# Calculated band gap, effective hole mass and effective electron mass of crystals that contain hafnium

This entry covers 6 crystals that contain hafnium. Their band gap, effective hole mass and effective electron mass were calculated with vdW-DF2, using SIESTA 5.4.2. The geometries used here come from an earlier relaxation with PBEsol.

| crystal | band gap (eV) | hole mass (mₑ) | electron mass (mₑ) |
|---|---|---|---|
| HfGeO4 (Pmn2_1) | 3.638 | 3.342 | 0.7 |
| HfSiGe2O8 (C2/m) | 2.206 | 1.656 | 0.3 |
| Y4Hf3TiO14 (R-3m) | 3.000 | 0.699 | 1.4 |
| Hf3Si3N8 (P-6) | 2.472 | 3.617 | 0.5 |
| ZrHfSnPbO6 (F-43m) | 2.242 | 0.468 | 0.3 |
| Hf3Ge3N8 (R3) | 1.204 | 1.384 | 0.3 |

Sorting by effective electron mass roughly sorts by band gap in the same direction. The match is not exact. Compare Y4Hf3TiO14 with HfGeO4. The effective electron mass of Y4Hf3TiO14 is larger, at 1.4 mₑ versus 0.7 mₑ. Its band gap, at 3.000 eV versus 3.638 eV, is smaller all the same.